## Calculated Fermi velocity and net spin moment per atom for crystals of two elements

For 8 crystals of two elements, the Fermi velocity and net spin moment per atom were calculated with LDA (VWN) using FLEUR MaX-R8.1, and the results are given below. The calculations used crystal structures that had been relaxed beforehand with PBE. The mean atomic mass in the table is not a calculated result but follows directly from the formula.

| crystal | structure | mean Fermi velocity (×10⁵ m/s) | net moment per atom (μB) | mean atomic mass (u) |
|---|---|---|---|---|
| MnS | rock salt | 5.30 | 2.2 | 43 |
| FeNi | P4/mmm | 4.30 | 1.6 | 57 |
| CrTe | NiAs type | 3.61 | 1.9 | 90 |
| Fe2Ni | I4/mmm | 3.41 | 1.8 | 57 |
| VAg3 | Cu3Au type | 3.26 | 0.9 | 94 |
| FeCo3 | Cu3Au type | 3.02 | 1.8 | 58 |
| CrN | rock salt | 2.24 | 1.0 | 33 |
| Mn3Si | Fm-3m | 1.65 | 0.0 | 48 |

Crystals with a larger net spin moment per atom mostly have a higher Fermi velocity as well. An exception is Fe2Ni, whose net spin moment per atom of 1.8 μB is larger than that of FeNi (1.6 μB), while its Fermi velocity, 3.41 ×10⁵ m/s, is lower than that of FeNi, 4.30 ×10⁵ m/s. Among these crystals, the net spin moment per atom is largest for MnS (2.2 μB) and smallest for Mn3Si (0.0 μB).